Crystals that contain cadmium: refractive index and Grüneisen parameter

Listed are 9 crystals that contain cadmium with their refractive index and Grüneisen parameter, all computed at the PBEsol level in VASP.

```
crystal,structure,long-wavelength refractive index,Grüneisen parameter at 300 K
CdPb3F8,Pm-3m,1.829,2.5
Al2CdS4,I-4,2.297,0.5
CdCN2,R-3m,2.136,1.3
ZnCdC2O6,R-3,1.857,1.2
CdCl2,Pnnm,1.971,1.3
AlGaCdS4,I-4,2.394,0.6
Mg3CdO4,Pm-3m,1.988,1.9
AlInCdSe4,I-4,2.709,0.6
ZrCdO3,R-3,2.212,1.3
```

Grüneisen parameter and refractive index tend to run opposite ways: a larger Grüneisen parameter mostly means a lower refractive index. CdCN2 and ZnCdC2O6 run against the tendency. CdCN2 has the larger Grüneisen parameter, 1.3 against 1.2, yet the higher refractive index, 2.136 against 1.857. Of the crystals, 3 contain aluminium. Their mean Grüneisen parameter is 0.6, against 1.6 for the rest.